## Table of band gaps for crystals that contain oxygen

I calculated the band gaps of 16 crystals that contain oxygen with AM05, using ABINIT, and put the results in the table below. I took the crystal structures from an earlier relaxation with PBE and did not relax them again. The mean atomic mass column comes straight from the chemical formula, not from the calculations.

```
crystal          structure  band gap (eV)  mean atomic mass (u)
KMoO4               I4_1/a            0.0                    33
SrNbO3    cubic perovskite            0.0                    46
SiTeO4                Cmmm            0.3                    37
Zn2SO                P-4m2            0.5                    45
ZnO            zinc blende            0.6                    41
Ge3SnO8               Cmmm            0.8                    39
MgV2SnO8              Amm2            0.9                    31
CaRh2O4             spinel            1.1                    44
GeO2                rutile            1.1                    35
ZnIn2O4             spinel            1.1                    51
Ta2O5               I4/mmm            1.6                    63
KNbO3                 Amm2            2.2                    36
Li5CuSO2            P4/mmm            2.4                    18
AlBiO3                 R3c            2.8                    57
HfO2              I4_1/amd            4.4                    70
YHO2                Pmn2_1            4.9                    30
```

For these entries the mean atomic mass and the band gap look unrelated, at least without a clear trend one way or the other.